Calculations with PET-MAD-S 1.6+D3(BJ) in UPET gave the elastic constant C33 and lattice parameter a listed here for 16 crystals of space group R3m. Unlike the other columns, the mean atomic mass was fixed by the formula alone.

```
crystal      C33 (GPa)  mean atomic mass (u)  a (Å)
AlIn4Sb5          87.0                   110  4.546
Zn2BeHg2Te5       96.0                   118  4.341
ZnHgTeSe          92.5                   118  4.275
Bi3SbTe3Se3       40.2                   137  4.245
In8As5P3         111.1                    87  4.238
Zn4Te3Se          98.2                    90  4.218
Cd7Se2S5          88.6                    79  4.184
CdHg4S5           82.2                   108  4.168
Zn2PI             50.6                    72  4.030
Sn2AsP            29.6                    86  4.007
Zn4HgSe2S3       130.1                    72  3.932
BeCdSeS          153.3                    58  3.854
BaCaNCl          102.4                    57  3.830
SiPbCS            24.9                    70  3.546
MoTeSe            51.3                   101  3.432
LiBiNF            51.0                    62  3.332
```

The lattice parameter a and the elastic constant C33 did not appear to be related in any clear way here. Bi3SbTe3Se3 (4.245 Å) and In8As5P3 (4.238 Å) were close in lattice parameter a but far apart in elastic constant C33, at 40.2 GPa and 111.1 GPa.